Electron affinity, ionisation energy and minimum direct gap across a set of films with (0001) faces

Using CP2K 2026.2 with PBE+D3(BJ), the electron affinity, ionisation energy and minimum direct gap were calculated for 9 films with (0001) faces, and the results are collected in the table below. For the relaxation of the crystal structures, PBEsol was used, a different method from the one behind these values.

| crystal | crystal structure | film | electron affinity (eV) | ionisation energy (eV) | minimum direct gap (eV) |
|---|---|---|---|---|---|
| Al2O3(0001) | R-3c | 6.5 Å | 2.078 | 7.2 | 5.19 |
| Lu2O3(0001) | P-3m1 | 17.2 Å | 2.717 | 6.5 | 3.81 |
| SiO2(0001) | P3_221 | 7.3 Å | 4.936 | 8.6 | 3.65 |
| Ga2O3(0001) | R-3c | 4.5 Å | 3.796 | 6.2 | 2.49 |
| In2S3(0001) | R-3c | 8.8 Å | 5.117 | 6.9 | 1.89 |
| GaInO3(0001) | R-3 | 18.8 Å | 4.533 | 6.3 | 1.74 |
| Ga3NO3(0001) | P6_3/m | 7.8 Å | 4.553 | 5.3 | 0.77 |
| AlInTe3(0001) | R-3 | 19.5 Å | 5.077 | 5.3 | 0.39 |
| GeSn(0001) | R-3m | 7.1 Å, H-capped | 4.449 | 4.7 | 0.24 |

Crystals with a larger minimum direct gap mostly have a higher ionisation energy as well, although this is a tendency and not a strict rule. Al2O3(0001) departs from this tendency: its minimum direct gap is larger than that of SiO2(0001) (5.19 eV against 3.65 eV), yet its ionisation energy is lower (7.2 eV against 8.6 eV). Of the crystals in the table, Al2O3(0001) has the largest minimum direct gap, at 5.19 eV, and GeSn(0001) has the smallest minimum direct gap, at 0.24 eV.